## Films that contain magnesium compared by mean nearest-neighbour distance and band gap

We ran PBEsol calculations in the unnamed code for 13 films that contain magnesium, and the table gives their mean nearest-neighbour distance and band gap.

```
crystal	crystal structure	film	mean nearest-neighbour distance (Å)	band gap (eV)
MgFeF4(100)	Cmmm	10.0 Å	1.98	0.00
Mg2Zn3Te5(010)	R3m	4.4 Å	2.60	2.64
MgZn4Te5(11-20)	R3m	6.5 Å	2.60	1.58
MgHgS2(010)	Cm	4.1 Å	2.40	2.18
MgZn2N2(11-20)	P-3m1	6.6 Å	1.89	0.69
MgZn2CdS4(11-20)	P3m1	3.9 Å	2.28	2.90
Mg2Ge(110)	antifluorite	13.5 Å	2.73	0.34
Mg4ZnO5(100)	C2/m	12.9 Å	2.00	0.25
Mg9Zn4Sn2O15(100)	–	13 Å, Sn at the surface	2.04	0.72
Mg2Zn2CdTe5(010)	Imm2	4.4 Å	2.64	2.14
MgAl3Si2(010)	–	7 Å, Si at the surface	2.59	0.00
MgCdO2(10-10)	R-3m	3.6 Å	2.08	0.52
MgCo2(10-10)	P6_3/mmc	8.2 Å	2.43	0.00
```

We see no clear relation between the band gap and the mean nearest-neighbour distance here.